Calculations with PBE in Quantum ESPRESSO 7.5 provide the volume per atom and formation energy of 10 crystals that contain antimony, which are set out in the table below. The mean atomic mass listed in the table is not a result of the calculations but follows directly from the chemical formula.

| crystal | structure | mean atomic mass (u) | volume per atom (Å³) | formation energy (eV/atom) |
|---|---|---|---|---|
| Sr5Sb3O12 | P-1 | 49.8 | 14.846 | -2.183 |
| GaSbO4 | P3_121 | 42.6 | 16.328 | -1.356 |
| Al7Sb3As4 | R3m | 61.0 | 26.292 | -0.318 |
| HgSbSe2 | R-3m | 120.1 | 26.525 | -0.132 |
| AlGa3Sb2As2 | P3m1 | 78.7 | 26.727 | -0.236 |
| Al2GaSb2As | P3m1 | 73.7 | 27.758 | -0.236 |
| In5Sb3P2 | I-4m2 | 100.1 | 32.134 | -0.125 |
| AlGaIn2Sb4 | R3m | 101.7 | 33.122 | -0.124 |
| BaCd2Sb2 | P-3m1 | 121.1 | 33.437 | -0.556 |
| GaIn5Sb6 | P3m1 | 114.5 | 35.340 | -0.107 |

Within this set, GaIn5Sb6 has the highest formation energy, at -0.107 eV/atom, whereas Sr5Sb3O12 has the lowest formation energy, at -2.183 eV/atom. The formation energy and the volume per atom broadly move together in this set, so that crystals with a higher formation energy mostly show a larger volume per atom as well. An exception can be seen in HgSbSe2 compared with BaCd2Sb2, since HgSbSe2 has a higher formation energy (-0.132 eV/atom as opposed to -0.556 eV/atom) but a smaller volume per atom (26.525 Å³ as opposed to 33.437 Å³). Taken as a group, the 3 crystals that contain indium show a mean formation energy of -0.119 eV/atom, compared with -0.717 eV/atom for the others.